For 11 crystals of space group C2, maximum atomic spin moment and volume per atom were calculated with PBE+U, using VASP 6.6.1. The mean atomic mass follows directly from the composition and was not calculated.

```
crystal,max. spin moment of an atom (μB),mean atomic mass (u),volume per atom (Å³)
Li5CrGe2O8,2.9,22.5,11.63
Li2EuSi6O14,6.7,24.3,11.57
Li5Cr2Fe5O12,4.3,25.4,9.56
Zn2CrP2O9,2.2,27.8,13.38
K2Co2F7,3.3,29.9,14.86
RbFeGe3O8,4.2,37.5,17.60
YFe2O4,4.2,37.8,12.99
Ba3Ni2Ge4O14,1.8,45.4,14.86
Cr5Ag7O12,3.1,50.3,12.03
La8MnNi3O17,3.2,55.7,13.59
NbFe6Pb4O16,4.2,56.0,18.86
```

The maximum atomic spin moment is largest for Li2EuSi6O14, at 6.7 μB, and smallest for Ba3Ni2Ge4O14, at 1.8 μB. Here the maximum atomic spin moment says little about the volume per atom. The 3 crystals that contain lithium have a mean maximum atomic spin moment of 4.6 μB, the others one of 3.3 μB.